Mean nearest-neighbour distance, formation energy and density of states near the Fermi level of crystals of four elements

For 17 crystals of four elements, we calculated the mean nearest-neighbour distance, formation energy and density of states near the Fermi level with r2SCAN, using VASP. The results are collected in the table below.

| crystal | structure | mean nearest-neighbour distance (Å) | formation energy (eV/atom) | DOS within 0.2 eV of the Fermi level (states/eV per atom) |
|---|---|---|---|---|
| HgPtTeSe | P4/mmm | 2.81 | -0.03 | 0.476 |
| NiCuPd4Sn2 | Pmmm | 2.70 | -0.34 | 0.390 |
| Ca3Hf3Sn2C2 | P-4m2 | 2.50 | -0.43 | 0.504 |
| ZrTi2NbSi4 | Pmmm | 2.62 | -0.47 | 0.522 |
| ZrHfSiGe | Pmm2 | 2.72 | -0.53 | 0.369 |
| HfTi2IrSi4 | Pm | 2.50 | -0.65 | 0.456 |
| TaVWP3 | Cm | 2.43 | -0.76 | 0.416 |
| Zr2TiNbSi4 | Pm | 2.54 | -0.82 | 0.419 |
| TiNbCN | Pmm2 | 2.21 | -0.84 | 0.649 |
| CdCu2GeO4 | I4mm | 2.01 | -0.84 | 0.368 |
| Hf2TaNb2C5 | C2/m | 2.25 | -0.92 | 0.306 |
| TiNbCN | P4mm | 2.16 | -1.25 | 0.405 |
| Zr2NbCN2 | I4mm | 2.24 | -1.45 | 0.310 |
| HfTi3VN5 | Cm | 2.07 | -1.82 | 0.384 |
| K2NbBiO6 | Pmm2 | 2.15 | -2.02 | 0.192 |
| Ba2ScHfO6 | Fm-3m | 2.25 | -3.42 | 0.698 |
| La2ScTiO6 | Fm-3m | 2.14 | -3.60 | 0.458 |

The formation energy and the mean nearest-neighbour distance broadly rise together: a higher formation energy usually goes with a larger mean nearest-neighbour distance. An example that departs from the trend is CdCu2GeO4. Its formation energy of -0.84 eV/atom lies above the -3.42 eV/atom of Ba2ScHfO6, yet its mean nearest-neighbour distance is smaller: 2.01 Å against 2.25 Å. The mean nearest-neighbour distance ranges from 2.01 Å for CdCu2GeO4 to 2.81 Å for HgPtTeSe.